Table of Poisson's ratio, band gap and Debye temperature for crystals of three elements

Calculations with PBE, performed in Quantum ESPRESSO 7.5, yield the Poisson's ratio, band gap and Debye temperature of the 20 crystals of three elements listed below.

| crystal | structure | Poisson's ratio | band gap (eV) | elastic Debye temperature (K) |
|---|---|---|---|---|
| Si4SnC5 | I-4m2 | 0.1830 | 1.147 | 880.12 |
| ScAl3N4 | Pm-3m | 0.1843 | 2.129 | 1047.62 |
| CaMg3O4 | Pm-3m | 0.2025 | 3.397 | 803.07 |
| HfTa3C4 | Pm-3m | 0.2053 | 0.000 | 583.47 |
| Sc3GaN4 | Pm-3m | 0.2084 | 0.000 | 791.59 |
| NbVIr6 | Fm-3m | 0.2271 | 0.000 | 457.87 |
| Mg4ZnSe5 | I4/m | 0.2304 | 0.979 | 360.05 |
| Sr2TeSe | P4/mmm | 0.2355 | 1.911 | 227.44 |
| SrZn2As2 | P-3m1 | 0.2533 | 0.251 | 285.98 |
| ZrHfN2 | P4/mmm | 0.2536 | 0.000 | 555.78 |
| ZrHf3N4 | Pm-3m | 0.2563 | 0.000 | 520.63 |
| ZrNiGe | half-Heusler | 0.2593 | 0.685 | 425.45 |
| RbCaF3 | cubic perovskite | 0.2660 | 6.408 | 353.99 |
| Al3InN4 | P-43m | 0.2660 | 2.351 | 678.26 |
| Al4RhRu3 | Im-3m | 0.2782 | 0.000 | 508.07 |
| RbMnF3 | cubic perovskite | 0.3031 | 1.618 | 342.54 |
| NaLaO2 | I4_1/amd | 0.3080 | 3.141 | 359.37 |
| LiIn2Pt | Heusler | 0.3406 | 0.000 | 220.52 |
| Zn3CdO4 | Pm-3m | 0.3433 | 0.000 | 416.49 |
| CuPtSb | half-Heusler | 0.4779 | 0.000 | 88.34 |

The Debye temperature ranges from 88.34 K for CuPtSb to 1047.62 K for ScAl3N4. Crystals with a higher Debye temperature tend to have a lower Poisson's ratio. An exception is Al4RhRu3 compared with Sr2TeSe. Although Al4RhRu3 has the higher Debye temperature, 508.07 K against 227.44 K, its Poisson's ratio of 0.2782 is higher than the 0.2355 of Sr2TeSe. The 5 crystals that contain nitrogen have a mean Debye temperature of 718.78 K. For the remaining crystals the mean is 420.85 K.